For 7 point defects in crystals that contain silver I computed the maximum shift of a host atom and maximum gap near the Fermi level with PBE in the unnamed plane-wave code, and the results are collected in the table below.

```
crystal	crystal structure	defect	max. shift of a host atom (Å)	max. gap near the Fermi level (eV)
NaLiAg2O2	C2/c	Ag-on-Na antisite, cell of 24 atoms	0.097	0.969
Ag2O	Pn-3m	Ag vacancy, cell of 23 atoms	0.131	0.203
AgInTe2	I-42d	Te-on-In antisite, cell of 32 atoms	0.211	0.287
AgHF2	R-3m	Ag vacancy, cell of 51 atoms	0.384	1.956
CsAgO	I4/mmm	Cs-on-Ag antisite, cell of 36 atoms	0.531	1.296
Ag4Br3Cl	Pm-3m	H interstitial, cell of 33 atoms	0.984	1.038
LiAgCl2	Pmn2_1	Cl interstitial, +0.5% biaxial strain in the (001) plane, cell of 33 atoms	1.516	2.208
```

On the whole, a larger maximum gap near the Fermi level goes along with a larger maximum shift of a host atom in this set. This does not hold for the Ag vacancy in AgHF2 and the H interstitial in Ag4Br3Cl: the maximum gap near the Fermi level of the Ag vacancy in AgHF2 is larger (1.956 eV compared with 1.038 eV), but its maximum shift of a host atom is smaller, 0.384 Å against 0.984 Å. Of all the entries, the Cl interstitial in LiAgCl2 shows the largest maximum shift of a host atom (1.516 Å) and the Ag-on-Na antisite in NaLiAg2O2 the smallest (0.097 Å).